For 9 crystals of the CdI2 type that contain tellurium, the table gives the formation energy, lattice parameter a and Fermi velocity that LDA calculations in SIESTA yield.

| crystal | formation energy (eV/atom) | a (Å) | mean Fermi velocity (×10⁵ m/s) |
|---|---|---|---|
| TaTe2 | −0.270 | 3.64 | 5.5 |
| VTe2 | −0.284 | 3.56 | 3.0 |
| PtTe2 | −0.324 | 4.04 | 6.1 |
| TiTe2 | −0.733 | 3.68 | 4.5 |
| ZrTe2 | −0.921 | 3.87 | 5.4 |
| CoTe2 | −0.129 | 3.72 | 5.4 |
| IrTe2 | −0.079 | 3.92 | 5.9 |
| ReTe2 | 0.405 | 3.68 | 2.8 |
| RhTe2 | −0.325 | 3.89 | 6.4 |

- The Fermi velocity ranges from 2.8 ×10⁵ m/s for ReTe2 to 6.4 ×10⁵ m/s for RhTe2.
- As a rule, the Fermi velocity is higher where the lattice parameter a is larger.
- TiTe2 runs against this tendency: its lattice parameter a is larger than that of TaTe2 (3.68 Å against 3.64 Å), yet its Fermi velocity is lower (4.5 ×10⁵ m/s against 5.5 ×10⁵ m/s).
- Steps down the group sometimes raise and sometimes lower the Fermi velocity, as the series CoTe2 5.4 ×10⁵ m/s, RhTe2 6.4 ×10⁵ m/s, IrTe2 5.9 ×10⁵ m/s shows.